Listed are 12 crystals of space group P-1 together with their band gaps. The values were calculated in GPAW 26.7.0 with HSE06@PBE. The crystal structures had been relaxed with PBEsol before these calculations were performed. No calculation enters the mean atomic mass, which is determined by the formula of each crystal.

```
crystal     band gap (eV)  mean atomic mass (u)
Ga3PN2              1.278                 44.69
Na4TeO5             3.837                 29.96
SiGe2SnO8           3.693                 35.00
Na2SnSe3            1.973                 66.93
ZrSiGeSnO8          4.284                 36.55
KTlAs2F12           5.984                 38.83
La3CI5              0.504                118.14
In8SiGeO16          2.658                 49.05
LiHC2O2             4.669                 10.66
LiBeBO3             8.112                 12.46
KNaGa2O4            4.679                 33.19
SrC2                3.023                 37.21
```

The largest band gap in the table belongs to LiBeBO3 (8.112 eV), the smallest to La3CI5 (0.504 eV). Crystals with a higher mean atomic mass tend, on the whole, to have a smaller band gap.

The tendency does not hold for KTlAs2F12 and Na4TeO5. With a mean atomic mass of 38.83 u, KTlAs2F12 exceeds Na4TeO5 (29.96 u) in this respect, but its band gap of 5.984 eV is larger than that of Na4TeO5, which is 3.837 eV. Averaged over the 7 crystals that contain oxygen, the band gap is 4.562 eV. For the others it is 2.552 eV.